The numbers in this table are calculated, not measured: density, Young's modulus and bulk modulus for 7 crystals that contain hafnium, from MACE-MPA-0 runs in MACE.

| crystal | structure | density (g/cm³) | Young's modulus (GPa) | bulk modulus (GPa) |
|---|---|---|---|---|
| HfTiPb2O6 | Imm2 | 8.9 | 131.0 | 116.08 |
| HfTiNb2O8 | C222 | 5.7 | 91.8 | 135.40 |
| Hf2TiNbO8 | P-1 | 7.1 | 220.2 | 194.57 |
| Hf3GeO8 | P2/m | 8.5 | 254.7 | 199.82 |
| ZrHfNbGeO8 | P222 | 7.2 | 227.1 | 217.91 |
| Hf3Nb3C5 | Cm | 10.2 | 358.8 | 239.66 |
| ZrHfCN | Pmn2_1 | 10.0 | 370.3 | 252.27 |

The density of Hf3Nb3C5 is highest in the table at 10.2 g/cm³, while that of HfTiNb2O8 is lowest at 5.7 g/cm³. On the whole, crystals with a higher density also have a higher Young's modulus, though not every pair follows this. HfTiPb2O6 and ZrHfNbGeO8 don't fit this. The density of HfTiPb2O6 is higher (8.9 g/cm³ vs. 7.2 g/cm³), but its Young's modulus of 131.0 GPa is lower than the 227.1 GPa of ZrHfNbGeO8. The 3 crystals that contain titanium have a mean density of 7.2 g/cm³. For the others the mean is 9.0 g/cm³.